**Volume per atom, Poisson's ratio and formation energy across crystals that contain selenium, as calculated**

The table below lists the volume per atom, Poisson's ratio and formation energy of 12 crystals that contain selenium, all calculated with PET-OMat-S in UPET.

```
crystal,volume per atom (Å³),Poisson's ratio,formation energy (eV/atom)
Cd7Te5Se2 (R3m),34.5,0.332,-0.4960
Mg4Cd4Te5Se3 (Pm),32.6,0.340,-0.7564
CdAg2SnTe2Se2 (Ama2),32.2,0.398,-0.2288
Cd4TeSeS2 (Pm),29.5,0.358,-0.5636
Y2CdSe4 (spinel),29.4,0.345,-1.5334
Pb10TeSeS8 (P-1),28.1,0.278,-0.5276
Mg3ZnSe4 (P-43m),26.1,0.326,-1.1074
In2CuAgSe2S2 (C2),25.2,0.347,-0.4432
Al2CdSe4 (spinel),23.6,0.323,-0.7645
Zn5TeSeS3 (R3m),22.6,0.295,-0.6827
Ge8Se5S3 (C2/m),21.8,0.254,-0.1975
NiCu3Se2S2 (Cmm2),19.7,0.280,-0.1525
```

Ge8Se5S3 has the lowest Poisson's ratio in the set, 0.254, while that of CdAg2SnTe2Se2 is the highest, at 0.398. As a rule, though not without exceptions, the volume per atom is larger where the Poisson's ratio is higher. One pair that goes against it is Cd4TeSeS2 and Cd7Te5Se2. Although Cd4TeSeS2 has the higher Poisson's ratio, 0.358 compared with 0.332, its volume per atom of 29.5 Å³ is smaller than the 34.5 Å³ of Cd7Te5Se2. Averaged over the 6 crystals that contain cadmium, the Poisson's ratio comes to 0.349. For the others it is 0.297.